### Films with (11-20) faces compared by work function, band gap and surface energy

For 13 films with (11-20) faces, the table gives work function, band gap and surface energy as calculated with PBEsol in Quantum ESPRESSO.

```
crystal          crystal structure   film  work function (eV)  band gap (eV)  surface energy (J/m²)
Nb2CS(11-20)              P6_3/mmc  4.9 Å                 4.0            0.0                    2.1
NiTe(11-20)              NiAs type  6.0 Å                 4.7            0.0                    0.7
HfWC(11-20)                   P3m1  7.7 Å                 3.5            0.0                    3.2
TaCu(11-20)                   R-3m  9.7 Å                 3.9            0.0                    2.2
Zr4AlPb(11-20)               P-6m2  7.5 Å                 4.2            0.0                    1.6
AlCoRh(11-20)                 P3m1  4.0 Å                 4.3            0.0                    2.2
HfMoCN(11-20)                 P3m1  8.9 Å                 4.1            0.0                    2.9
Ti4CN3(11-20)                 R-3m  7.5 Å                 3.4            0.0                    3.2
ZrTiN2(11-20)                P-6m2  4.6 Å                 3.5            0.0                    2.8
CoPd(11-20)                   R-3m  7.9 Å                 4.7            0.0                    2.1
TaInS2(11-20)                P-6m2  6.6 Å                 4.3            0.0                    1.2
NbN(11-20)                 WC type  7.4 Å                 4.1            0.0                    3.2
Cu4Ag3Pt(11-20)                R3m  4.1 Å                 4.6            0.0                    1.6
```

Taking the 4 crystals that contain nitrogen as one group, their mean surface energy is 3.0 J/m², against 1.9 J/m² for the rest. A tendency is clear: where the work function is larger, the surface energy is mostly lower.

Against the trend, the surface energy of CoPd(11-20) (2.1 J/m²) is higher than that of TaInS2(11-20) (1.2 J/m²), even though the work function of CoPd(11-20) is larger, 4.7 eV against 4.3 eV. Likewise, NbN(11-20) has a larger work function than ZrTiN2(11-20) (4.1 eV vs. 3.5 eV), and still the surface energy of NbN(11-20), 3.2 J/m², is higher than that of ZrTiN2(11-20), 2.8 J/m².